PET-MAD-S 1.6+D3(BJ) calculations in UPET gave the Debye temperature, Poisson's ratio and lattice parameter a listed here for 9 crystals of space group R3m that contain selenium.

```
crystal      elastic Debye temperature (K)  Poisson's ratio  a (Å)
Hg2TeSe                                129            0.377  4.488
Cd4HgTe3Se2                            154            0.362  4.493
ZnCd4Te3Se2                            175            0.347  4.416
Zn2CdHgSe4                             202            0.341  4.145
Zn2Hg2SeS3                             206            0.359  4.010
Zn5Te3Se2                              247            0.285  4.170
Zn2TeSe                                247            0.294  4.139
ZnSe                                   275            0.300  3.979
MgZn4Se2S3                             312            0.316  3.903
```

The Debye temperature ranges from 129 K for Hg2TeSe to 312 K for MgZn4Se2S3. Crystals with a larger lattice parameter a mostly have a lower Debye temperature. Zn5Te3Se2 goes against this: its lattice parameter a is larger than that of Zn2Hg2SeS3 (4.170 Å against 4.010 Å), yet its Debye temperature is higher (247 K against 206 K). Crystals that contain mercury (4 in the table) average 173 K in Debye temperature, the rest 251 K.